**Calculated Poisson's ratio, minimum optical phonon frequency, shear modulus and elastic constant C11 of crystals of two elements**

The table below lists the Poisson's ratio, minimum optical phonon frequency, shear modulus and elastic constant C11 of 8 crystals of two elements, as calculated with PET-OMat-S in UPET 0.3.1.

| crystal | structure | Poisson's ratio | min. optical phonon at Γ (cm⁻¹) | shear modulus (GPa) | C11 (GPa) |
|---|---|---|---|---|---|
| GaAs | Pa-3 | 0.235 | 62 | 36.16 | 105.5 |
| Si3Ge | P-4m2 | 0.211 | 127 | 57.39 | 164.7 |
| La2O3 | P-3m1 | 0.356 | 98 | 36.19 | 196.7 |
| Al3Co | Cu3Au type | 0.298 | 149 | 61.93 | 210.2 |
| Ni3Pd | P6_3/mmc | 0.355 | 95 | 60.01 | 282.1 |
| Ir7Sb | Fm-3m | 0.280 | 71 | 153.83 | 446.2 |
| MoN | NiAs type | 0.319 | 156 | 133.65 | 495.7 |
| PtRu5 | P-6m2 | 0.288 | 69 | 140.64 | 498.2 |

PtRu5 is found to have the highest elastic constant C11 in the table (498.2 GPa), while GaAs has the lowest (105.5 GPa). For most entries, a higher shear modulus is accompanied by a higher elastic constant C11. An exception is found in Si3Ge and La2O3: Si3Ge has the higher shear modulus of the two (57.39 GPa against 36.19 GPa), yet its elastic constant C11 is lower than that of La2O3 (164.7 GPa against 196.7 GPa).